For 12 films that contain cobalt, the density of states near the Fermi level and surface energy were calculated with PBEsol using GPAW with local orbitals, and the results are given in the following table.

| crystal | crystal structure | film | DOS within 0.2 eV of the Fermi level (states/eV per atom) | surface energy (J/m²) |
|---|---|---|---|---|
| CoS2(001) | Pa-3 | 8.1 Å | 0.521 | 0.9 |
| InCo2Sb(100) | P2_1 | 4.9 Å | 1.167 | 1.1 |
| Co2W2SeC(100) | Pmn2_1 | 3.8 Å | 0.881 | 1.7 |
| AlCoCu(110) | half-Heusler | 3.9 Å | 1.030 | 1.7 |
| CoSi2(110) | P4/mmm | 3.8 Å | 0.627 | 1.8 |
| Al2CoCu(110) | P4/mmm | 10.1 Å | 0.490 | 1.8 |
| MnGaCo2(110) | Heusler | 6.0 Å | 0.951 | 2.7 |
| CoRuSi2(100) | P2_1 | 9.1 Å | 0.475 | 2.8 |
| Co2P(001) | Pnma | 9.8 Å | 1.212 | 2.8 |
| CoCu(100) | P4/nmm | 3.6 Å | 0.911 | 2.9 |
| FeCo(110) | CsCl type | 5.9 Å | 0.745 | 3.3 |
| CoB(100) | Pnma | 7.6 Å | 0.679 | 3.9 |

Within this table, the surface energy showed no consistent dependence on the density of states near the Fermi level. Of the crystals in the table, Co2P(001) had the highest density of states near the Fermi level, at 1.212 states/eV per atom, and CoRuSi2(100) the lowest, at 0.475 states/eV per atom.